Calculated mean nearest-neighbour distance and effective electron mass of crystals of space group I-4

Listed below are 12 crystals of space group I-4, each with its mean nearest-neighbour distance and effective electron mass as calculated with LDA in VASP.

```
crystal	mean nearest-neighbour distance (Å)	electron mass (mₑ)
MgZnHg2Te4	2.673	0.043
MgZnCdHgTe4	2.672	0.068
MgZnCd2Te4	2.671	0.094
Ga2CdTe4	2.637	0.296
AlGa4As5	2.432	0.048
Ga4Sb2AsP	2.431	0.036
Sc2CdS4	2.426	1.290
ZnAlGaSe4	2.400	0.154
TiSnS4	2.274	0.598
Ge5SnN8	1.843	0.204
Zr2SiGeO8	1.780	1.628
BeTeO4	1.644	0.587
```

In general, a larger effective electron mass goes with a smaller mean nearest-neighbour distance, though not in every case. An exception appears with MgZnCdHgTe4 and Ga4Sb2AsP. Although MgZnCdHgTe4 has the larger effective electron mass (0.068 mₑ against 0.036 mₑ), its mean nearest-neighbour distance of 2.672 Å is larger than the 2.431 Å of Ga4Sb2AsP. In the comparison of Sc2CdS4 with Ge5SnN8, the tendency is also broken. Here Sc2CdS4 shows the larger effective electron mass, 1.290 mₑ as opposed to 0.204 mₑ, but a mean nearest-neighbour distance of 2.426 Å that is larger than the 1.843 Å of Ge5SnN8. With 2.673 Å, MgZnHg2Te4 has the largest mean nearest-neighbour distance in the table, and BeTeO4 has the smallest, at 1.644 Å. Despite almost equal effective electron masses, 0.598 mₑ for TiSnS4 and 0.587 mₑ for BeTeO4, the two differ clearly in mean nearest-neighbour distance: 2.274 Å against 1.644 Å.